### Density, lattice parameter a, Fermi velocity and lattice parameter b of crystals of space group Pmma

For 9 crystals of space group Pmma, the density, lattice parameter a, Fermi velocity and lattice parameter b given here were calculated with LDA, using SIESTA.

| crystal | density (g/cm³) | a (Å) | mean Fermi velocity (×10⁵ m/s) | b (Å) |
|---|---|---|---|---|
| NbIr | 15.396 | 4.53 | 4.334 | 2.806 |
| PtW | 21.248 | 4.45 | 4.018 | 2.719 |
| TiPt | 13.661 | 4.53 | 3.378 | 2.733 |
| VPt | 15.104 | 4.32 | 3.279 | 2.655 |
| IrMo | 16.734 | 4.39 | 5.896 | 2.735 |
| PtMo | 16.500 | 4.43 | 3.797 | 2.704 |
| IrW | 21.541 | 4.42 | 6.086 | 2.745 |
| AgW | 15.476 | 4.56 | 4.481 | 2.679 |
| TiPd | 8.748 | 4.48 | 2.996 | 2.728 |

With 6.086 ×10⁵ m/s, IrW shows the highest Fermi velocity of the set, while TiPd, with 2.996 ×10⁵ m/s, shows the lowest. A tendency can be seen for the Fermi velocity to be higher in those crystals whose density is higher. One departure from this pattern concerns PtW and AgW. The density of PtW is higher (21.248 g/cm³ against 15.476 g/cm³), while its Fermi velocity is lower (4.018 ×10⁵ m/s against 4.481 ×10⁵ m/s). Another case of this kind concerns PtMo and NbIr. The density of PtMo is higher, at 16.500 g/cm³ as opposed to 15.396 g/cm³, while its Fermi velocity is lower, with 3.797 ×10⁵ m/s for PtMo and 4.334 ×10⁵ m/s for NbIr. A similar density does not imply a similar Fermi velocity: PtW and IrW, at 21.248 g/cm³ and 21.541 g/cm³, have Fermi velocity values of 4.018 ×10⁵ m/s and 6.086 ×10⁵ m/s.